Calculations with PET-MAD-S 1.6+D3(BJ) in UPET gave the in-plane Young's modulus and mean nearest-neighbour distance of 7 sheets that contain nitrogen, which are listed in the table.

<table>
<tr><th>crystal</th><th>in-plane Young's modulus (N/m)</th><th>mean nearest-neighbour distance (Å)</th></tr>
<tr><td>ZrBrN</td><td>132.2</td><td>2.34</td></tr>
<tr><td>HfBrN</td><td>132.5</td><td>2.33</td></tr>
<tr><td>SnBrN</td><td>131.1</td><td>2.31</td></tr>
<tr><td>GeBrN</td><td>172.1</td><td>2.15</td></tr>
<tr><td>GaN</td><td>117.5</td><td>1.84</td></tr>
<tr><td>AlN</td><td>127.6</td><td>1.79</td></tr>
<tr><td>BN</td><td>247.3</td><td>1.44</td></tr>
</table>

The in-plane Young's modulus was highest for BN, with 247.3 N/m, and lowest for GaN, with 117.5 N/m. Sorting by the mean nearest-neighbour distance did not bring the in-plane Young's modulus into any clear order here.